Table of density of states near the Fermi level and work function for films that contain sulfur

We computed the density of states near the Fermi level and work function of 9 films that contain sulfur at the HSE06 level in the unnamed code, and the table gathers the values. The geometries used throughout were relaxed beforehand with r2SCAN, a different method from the one used for the properties.

\begin{tabular}{lrrrr}
\hline
crystal & crystal structure & film & DOS within 0.2 eV of the Fermi level (states/eV per atom) & work function (eV) \\
\hline
Zr2S(11-20) & CdI2 type & 3.5 Å & 1.07 & 3.65 \\
Sc6As2S(110) & C2/m & 14.1 Å & 0.74 & 3.41 \\
Cu2PS4(101) & I-42m & 13.8 Å & 0.65 & 6.26 \\
NbS(11-20) & NiAs type & 8.1 Å & 0.61 & 3.89 \\
Sc3S2(11-20) & R-3m & 7.1 Å & 0.57 & 3.01 \\
V5S4(101) & I4/m & 8.8 Å & 0.36 & 3.71 \\
CoS(10-10) & NiAs type & 11.4 Å & 0.22 & 5.20 \\
Sr2FeCuSO3(100) & P4/nmm & 3.8 Å & 0.17 & 3.02 \\
InBiS2(100) & P2\_1/m & 12.5 Å & 0.10 & 4.55 \\
\hline
\end{tabular}

Cu2PS4(101) has the largest work function in the table, at 6.26 eV, and Sc3S2(11-20) has the smallest work function, at 3.01 eV. The density of states near the Fermi level and the work function vary largely independently of each other across the table.